This table lists 11 films that contain phosphorus together with their mean nearest-neighbour distance and surface energy, each computed with SevenNet-l3i5+D3(BJ) as implemented in SevenNet.

| crystal | crystal structure | film | mean nearest-neighbour distance (Å) | surface energy (J/m²) |
|---|---|---|---|---|
| Ba2PCl(11-20) | R-3m | 4.6 Å | 3.04 | 0.55 |
| SrCd2P2(0001) | P-3m1 | 14.6 Å | 2.70 | 0.69 |
| NaZnP(100) | P4/nmm | 12.0 Å | 2.59 | 0.73 |
| AlInAsP(010) | Cc | 4.1 Å | 2.41 | 0.75 |
| GaInAsP(11-20) | R3m | 8.3 Å | 2.42 | 0.80 |
| AlGa3As2P2(010) | Cm | 3.9 Å | 2.34 | 0.82 |
| AlIn2AsP2(010) | Cm | 10.3 Å | 2.44 | 0.84 |
| GaP(10-10) | wurtzite | 9.9 Å | 2.32 | 0.88 |
| Al2GaP3(010) | Cc | 17.5 Å | 2.34 | 1.08 |
| AlP(110) | zinc blende | 9.7 Å | 2.34 | 1.14 |
| GaAlP2(11-20) | R3m | 5.8 Å | 2.34 | 1.14 |

In broad terms, the mean nearest-neighbour distance tends to be smaller where the surface energy is higher. AlP(110) and GaP(10-10) run counter to this tendency. The surface energy of AlP(110) (1.14 J/m²) exceeds that of GaP(10-10) (0.88 J/m²), whereas the mean nearest-neighbour distance of AlP(110) (2.34 Å) is larger than that of GaP(10-10) (2.32 Å). A further exception is found for AlIn2AsP2(010) and AlInAsP(010): AlIn2AsP2(010) has the higher surface energy of the two (0.84 J/m² against 0.75 J/m²), yet its mean nearest-neighbour distance (2.44 Å) is larger than that of AlInAsP(010) (2.41 Å). The mean nearest-neighbour distance is largest for Ba2PCl(11-20), at 3.04 Å, and smallest for GaP(10-10), at 2.32 Å.